# Elastic constant C33, maximum zone-centre phonon frequency without LO shift, elastic constant C13 and elastic constant C12 computed for crystals of three elements

UPET was used to calculate elastic constant C33, maximum zone-centre phonon frequency without LO shift, elastic constant C13 and elastic constant C12 at the PET-OMAD-S level for 11 crystals of three elements, and the table reports the values obtained.

\begin{tabular}{lrrrrr}
\hline
crystal & structure & C33 (GPa) & max. phonon at Γ, no LO shift (cm⁻¹) & C13 (GPa) & C12 (GPa) \\
\hline
W3Mo5N8 & P-3m1 & 678 & 650 & 237.8 & 225 \\
ZrV2N3 & P-3m1 & 411 & 606 & 226.0 & 174 \\
AlIn2N3 & P3m1 & 295 & 729 & 90.1 & 102 \\
ZrTi3Ge2 & I4mm & 248 & 314 & 76.7 & 118 \\
ScAlO3 & R3c & 240 & 693 & 100.5 & 173 \\
AlCuAg & R3m & 194 & 302 & 82.7 & 86 \\
Li2CuSb & P6\_3/mmc & 73 & 388 & 4.8 & 44 \\
Hg5Se2S3 & I-4m2 & 62 & 255 & 49.5 & 34 \\
Na2CuCl3 & P-3m1 & 59 & 255 & 25.2 & 62 \\
CaMgTe2 & P3m1 & 43 & 238 & 23.1 & 22 \\
ScSbSe3 & R3m & 31 & 264 & 11.3 & 24 \\
\hline
\end{tabular}

- The highest maximum zone-centre phonon frequency without LO shift in the table belongs to AlIn2N3 (729 cm⁻¹), the lowest to CaMgTe2 (238 cm⁻¹).
- Crystals with a higher elastic constant C33 mostly have a higher maximum zone-centre phonon frequency without LO shift as well.
- Compare W3Mo5N8 (elastic constant C33 678 GPa, maximum zone-centre phonon frequency without LO shift 650 cm⁻¹) with AlIn2N3 (elastic constant C33 295 GPa, maximum zone-centre phonon frequency without LO shift 729 cm⁻¹). Here the crystal with the higher elastic constant C33 has the lower maximum zone-centre phonon frequency without LO shift.
- Of the crystals in the table, 3 contain nitrogen. Their mean maximum zone-centre phonon frequency without LO shift is 662 cm⁻¹, compared with 339 cm⁻¹ for the others.